### Calculated mean nearest-neighbour distance, surface energy and work function for films that contain lithium

The mean nearest-neighbour distance, surface energy and work function below were calculated for 12 films that contain lithium with PBEsol, using Quantum ESPRESSO.

\begin{tabular}{lrrrrr}
\hline
crystal & crystal structure & film & mean nearest-neighbour distance (Å) & surface energy (J/m²) & work function (eV) \\
\hline
CaLi2(100) & I4/mmm & 17.1 Å & 3.15 & 0.54 & 2.925 \\
Li5Mg(11-20) & P-6m2 & 4.6 Å & 2.96 & 0.58 & 2.988 \\
Li5In4(11-20) & P-3m1 & 4.7 Å & 2.84 & 0.62 & 3.274 \\
BaLi4P2(110) & I4\_1/amd & 4.9 Å & 2.45 & 0.78 & 3.293 \\
LiCd(10-10) & R-3m & 5.2 Å & 2.81 & 0.69 & 3.558 \\
Li2Sn5(100) & P4/mbm & 15.2 Å & 2.97 & 0.54 & 3.788 \\
BaLiGaP2(100) & I-4m2 & 6.0 Å & 2.53 & 1.06 & 3.838 \\
LiPd(110) & CsCl type & 10.4 Å & 2.52 & 1.19 & 3.992 \\
LiAl2Rh(110) & Heusler & 6.4 Å & 2.54 & 1.53 & 4.249 \\
LiCoO2(11-20) & R-3m & 8.4 Å & 1.89 & 2.38 & 4.365 \\
Na2LiSbO4(11-20) & P-6m2 & 9.0 Å & 1.99 & 0.38 & 4.586 \\
LiAu3(111) & Cu3Au type & 11.5 Å & 2.79 & 1.03 & 4.780 \\
\hline
\end{tabular}

The work function ranges from 2.925 eV for CaLi2(100) to 4.780 eV for LiAu3(111). A larger mean nearest-neighbour distance tends to go with a smaller work function. LiAu3(111) and BaLi4P2(110) are an exception. With 2.79 Å against 2.45 Å, LiAu3(111) has the larger mean nearest-neighbour distance, yet its work function of 4.780 eV is larger than the 3.293 eV of BaLi4P2(110). Li2Sn5(100) and Li5In4(11-20) are another exception: Li2Sn5(100) has the larger mean nearest-neighbour distance (2.97 Å against 2.84 Å), but its work function is larger (3.788 eV against 3.274 eV). Similar mean nearest-neighbour distance does not mean similar work function: LiCd(10-10) and LiAu3(111) have 2.81 Å and 2.79 Å, but 3.558 eV and 4.780 eV.